## Computed Young's modulus and volume per atom of crystals that contain sodium

This table gives computed Young's modulus and volume per atom for 8 crystals that contain sodium. The calculations used PET-OMAD-S as implemented in UPET. The mean atomic mass column requires no calculation. The formula alone determines it.

| crystal | structure | Young's modulus (GPa) | mean atomic mass (u) | volume per atom (Å³) |
|---|---|---|---|---|
| NaAu2 | cubic Laves | 79.5 | 139.0 | 19.74 |
| Na3YIn2S6 | C2/m | 71.9 | 48.3 | 21.25 |
| Na4IF3 | Pm-3m | 41.1 | 34.5 | 19.96 |
| Na3LiBr4 | Pm-3m | 33.3 | 49.4 | 24.72 |
| NaLiZn3Te4 | F-43m | 29.6 | 81.8 | 27.67 |
| NaLi3Te2 | Pn-3m | 26.6 | 49.8 | 25.21 |
| NaMg2AlTe4 | I-42m | 24.8 | 76.1 | 33.61 |
| Na5Li3Te4 | P-43m | 24.4 | 53.8 | 28.54 |

We observe an inverse trend between the Young's modulus and the volume per atom. Exceptions may occur. The trend does not hold for Na3YIn2S6 and Na4IF3. Na3YIn2S6 has a Young's modulus of 71.9 GPa, which is higher than the 41.1 GPa of Na4IF3. Its volume per atom of 21.25 Å³ is still larger than the 19.96 Å³ of Na4IF3. For the 4 crystals that contain tellurium, the Young's modulus averages 26.4 GPa. For the others, it averages 56.5 GPa. At 79.5 GPa, NaAu2 shows the highest Young's modulus of the set. Na5Li3Te4 shows the lowest, with 24.4 GPa. Some of these crystals exist only on paper. The calculations do not show which of them can be made.